The table lists Poisson's ratio, density of states near the Fermi level and formation energy for 20 crystals that contain zirconium. All values were calculated with r2SCAN in the unnamed plane-wave code.

```
crystal    structure  Poisson's ratio  DOS within 0.2 eV of the Fermi level (states/eV per atom)  formation energy (eV/atom)
ZrHfAsC       P4/mmm            0.230                                                       0.30                     -0.7158
Zr3HfN4        P-6m2            0.247                                                       0.27                     -1.8945
Zr5Se4          I4/m            0.319                                                       0.63                     -1.2890
Zr2CN         P4/mmm            0.202                                                       0.24                     -1.5576
ZrCuN2          P3m1            0.341                                                       0.94                     -0.6946
ZrHf2C2N       P-3m1            0.193                                                       0.15                     -1.4345
Zr4Al2CN       P-3m1            0.213                                                       0.38                     -0.9924
ZrNb3N4        P-6m2            0.243                                                       0.22                     -1.4381
ZrTiVN3         P3m1            0.252                                                       0.49                     -1.6190
ZrNbB4        P6/mmm            0.166                                                       0.23                     -0.9163
Zr3MoN4        P-6m2            0.297                                                       0.51                     -1.4124
Zr4CN3         Pm-3m            0.232                                                       0.29                     -1.7586
ZrTaSi2         R-3m            0.301                                                       0.54                     -0.4198
Zr3HfN4       P4/mmm            0.250                                                       0.31                     -1.9250
ZrTaGe2       P4/mmm            0.292                                                       0.50                     -0.3779
Ba2ZrTaO6      Fm-3m            0.272                                                       0.20                     -3.3764
Li5ZrAs2N     P4/mmm            0.210                                                       0.07                     -0.8674
ZrTa2SiC4       P3m1            0.345                                                       0.57                     -0.1407
ZrVC2          P-6m2            0.335                                                       0.35                     -0.4674
ZrTiC2      I4_1/amd            0.212                                                       0.13                     -0.9681
```

Of all entries, ZrTa2SiC4 has the highest Poisson's ratio (0.345) and ZrNbB4 the lowest (0.166). A tendency is seen: as the density of states near the Fermi level rises, the Poisson's ratio mostly rises with it.

Compare Zr4Al2CN (density of states near the Fermi level 0.38 states/eV per atom, Poisson's ratio 0.213) with Ba2ZrTaO6 (density of states near the Fermi level 0.20 states/eV per atom, Poisson's ratio 0.272). Zr4Al2CN has the higher density of states near the Fermi level, yet the lower Poisson's ratio. The mean Poisson's ratio is 0.302 for the 4 crystals that contain tantalum and 0.246 for all others.